The table below collects the calculated Young's modulus and band gap of 7 crystals that contain cadmium, obtained with PBEsol in SIESTA.

```
crystal	structure	Young's modulus (GPa)	band gap (eV)
Mg2Cd3TeS4	I-4m2	39.0	0.93
MgCdO2	P4/mmm	184.4	0.32
CdAuSn2	P-3m1	53.1	0.00
CdTe	rock salt	69.2	0.00
Cd2SnSe3	P-3m1	80.2	0.00
ZnCdCl4	I-4	10.9	3.51
MgCdS2	I-42d	46.6	2.24
```

In general, a larger band gap goes with a lower Young's modulus, though not in every case. An exception appears with MgCdO2 and CdAuSn2. Although MgCdO2 has the larger band gap (0.32 eV against 0.00 eV), its Young's modulus of 184.4 GPa is higher than the 53.1 GPa of CdAuSn2.